For this screening we calculated the density and minimum direct gap of 12 crystals that contain oxygen using r2SCAN+D3(BJ) as implemented in the unnamed code, and the results are collected in the table. The mean atomic mass in the table is not a calculated result but follows directly from each formula.

```
crystal,mean atomic mass (u),density (g/cm³),minimum direct gap (eV)
Sc2ReO5 (P4/n),45,6.773,0.99
Zr3SnO8 (Pm-3m),43,6.608,1.07
CdSnO2 (Pm),66,6.460,1.21
MoO2 (R3m),43,6.311,1.61
SnO (Cmce),67,6.283,2.09
NaSr2LaTi4O12 (P-42m),36,5.144,2.30
MgSnO2 (Pm),44,4.285,2.60
SrTiO3 (cubic perovskite),37,5.157,2.64
LiAsO2 (P3m1),28,3.680,2.71
KNbO3 (P4mm),36,4.660,2.91
H2SeC10O2F4 (P-1),16,2.287,3.29
FeC5O5 (C2/c),18,1.966,3.91
```

FeC5O5 stands out with the largest minimum direct gap in the table (3.91 eV), and Sc2ReO5 has the smallest minimum direct gap (0.99 eV). Sorting the table by minimum direct gap shows that the density mostly goes the other way, so a larger minimum direct gap tends to go with a lower density. Compare SrTiO3 with NaSr2LaTi4O12: the minimum direct gap is larger for SrTiO3 (2.64 eV against 2.30 eV), while the density is higher (5.157 g/cm³ against 5.144 g/cm³).